# A survey of density and volume per atom in crystals of space group Cm that contain oxygen

Here we compare 8 crystals of space group Cm that contain oxygen in terms of their density and volume per atom. The values were computed with MACE-MPA-0, using MACE.

| crystal | density (g/cm³) | volume per atom (Å³) |
|---|---|---|
| AlInO3 | 5.38 | 11.72 |
| Lu3YO6 | 9.08 | 12.99 |
| ZnBe5O6 | 3.62 | 7.89 |
| FeRuBi2O6 | 8.21 | 13.57 |
| MnFeAs2O6 | 4.33 | 13.67 |
| HfCdO3 | 8.74 | 12.88 |
| Mg2CdO3 | 4.25 | 13.61 |
| La2LuYO6 | 7.12 | 14.88 |

The density is highest for Lu3YO6 (9.08 g/cm³) and lowest for ZnBe5O6 (3.62 g/cm³). The density does not follow the volume per atom in any recognisable way across this set. The density of a crystal follows directly from two numbers: the mean atomic mass and the volume per atom. Dividing the first, in u, by the second, in Å³, and multiplying by 1.6605 gives g/cm³.